Calculations with mBJ in VASP provided the effective electron mass and band gap of the 11 crystals that contain hafnium in the table. The calculations used crystal structures that had been relaxed with r2SCAN.

\begin{tabular}{lrrr}
\hline
crystal & structure & electron mass (mₑ) & band gap (eV) \\
\hline
HfPbO3 & cubic perovskite & 0.335 & 3.58 \\
BaHfAl2O6 & I-42m & 1.408 & 4.85 \\
Hf2SiSnO8 & Cmm2 & 0.611 & 4.81 \\
BaHf2PbO6 & Pmm2 & 0.848 & 4.67 \\
HfSi5N8 & R-3m & 0.513 & 3.15 \\
BaHfSi3O9 & P-6c2 & 2.474 & 7.26 \\
Hf3SiGe2N8 & Pm & 0.509 & 3.21 \\
HfGeO4 & Cmmm & 0.434 & 3.52 \\
NaCaHfNbO6 & F-43m & 0.672 & 3.61 \\
Ba4Zr2HfPbO12 & I4/mmm & 0.628 & 3.30 \\
Hf2GeSnO8 & Cm & 0.580 & 4.13 \\
\hline
\end{tabular}

The band gap ranges from 3.15 eV for HfSi5N8 to 7.26 eV for BaHfSi3O9. In general, the effective electron mass is larger where the band gap is larger. Although the band gap of HfPbO3 (3.58 eV) is larger than that of HfSi5N8 (3.15 eV), the effective electron mass of HfPbO3 (0.335 mₑ) is smaller than that of HfSi5N8 (0.513 mₑ). For the 4 crystals that contain barium, the mean band gap is 5.02 eV. For the remaining crystals it is 3.72 eV.